Each row below is one of 11 crystals with the rutile structure, with its density of states near the Fermi level and lattice parameter a as calculated by SIESTA 5.4.2 using PBE.

```
crystal	DOS within 0.2 eV of the Fermi level (states/eV per atom)	a (Å)
MnO2	0.193	4.4264
WO2	0.306	4.9957
TaO2	0.410	4.9905
OsO2	0.483	4.5022
Ti2N	0.495	4.9636
IrO2	0.506	4.5270
NbO2	0.532	4.9644
RuO2	0.577	4.5195
RhO2	0.654	4.5274
PdF2	0.812	4.9012
RhS2	1.282	5.4216
```

Among the crystals in the table, RhS2 has the largest lattice parameter a at 5.4216 Å, and MnO2 has the smallest at 4.4264 Å. The density of states near the Fermi level does not follow the lattice parameter a in any obvious pattern within this set. If you split the table, the 8 crystals that contain oxygen come to a mean lattice parameter a of 4.6816 Å, compared with 5.0955 Å for the rest.